# Lattice parameter a and formation energy of crystals of space group Fm-3m that contain oxygen

For 16 crystals of space group Fm-3m that contain oxygen, the lattice parameter a and formation energy given here were calculated with SevenNet-0, using SevenNet.

```
crystal     a (Å)  formation energy (eV/atom)
Ba2IrBiO6   8.596                      −1.750
SrGe2PbO6   7.759                      −1.787
Sr2SnPbO6   8.408                      −1.925
Ba2NaOsO6   8.404                      −2.028
HfTiGe2O6   7.966                      −2.060
TiTaSn2O6   8.035                      −2.156
Ba2CaIrO6   8.465                      −2.163
Ca2TiBiO6   8.236                      −2.286
ZrTiPb2O6   8.174                      −2.372
ZrHfPb2O6   8.365                      −2.495
Ca2HfSnO6   8.165                      −2.721
SrTi2PbO6   7.915                      −2.754
NaLaZr2O6   8.331                      −3.024
Ba2ZrTiO6   8.280                      −3.202
Zr3PbO4F6  11.091                      −3.276
Sr2ZrHfO6   8.338                      −3.311
```

Of all entries, SrGe2PbO6 has the smallest lattice parameter a at 7.759 Å, and Zr3PbO4F6 the largest at 11.091 Å. The lattice parameter a does not follow the formation energy in any clear way here. With formation energies of −3.276 eV/atom and −3.311 eV/atom, Zr3PbO4F6 and Sr2ZrHfO6 are almost alike in this respect, yet their lattice parameters a of 11.091 Å and 8.338 Å are clearly apart.